For 8 crystals of three elements, the band gaps were calculated with AM05 in ABINIT 10.8.3. The values are collected in the following table. The structures were taken from an earlier relaxation with PBEsol. The mean atomic mass follows from the chemical formula, so it does not depend on the calculations.

```
crystal          band gap (eV)  mean atomic mass (u)
TaVO4 (Cmmm)             0.000                  49.3
InAuO (P4/mmm)           0.000                 109.3
W3MoO12 (I4mm)           0.375                  52.5
ZrSiC2 (P6_3mc)          0.652                  35.8
B5As2P3 (R3m)            0.977                  29.7
NaAuO2 (Cmcm)            1.038                  63.0
LiNbO3 (C2/m)            3.660                  29.6
YH3O3 (P6_3/m)           3.937                  20.0
```

A crystal with a larger band gap usually has a lower mean atomic mass, with some exceptions. One counterexample is NaAuO2, whose band gap of 1.038 eV is larger than that of TaVO4 (0.000 eV). Its mean atomic mass of 63.0 u is nevertheless higher than the 49.3 u found for TaVO4.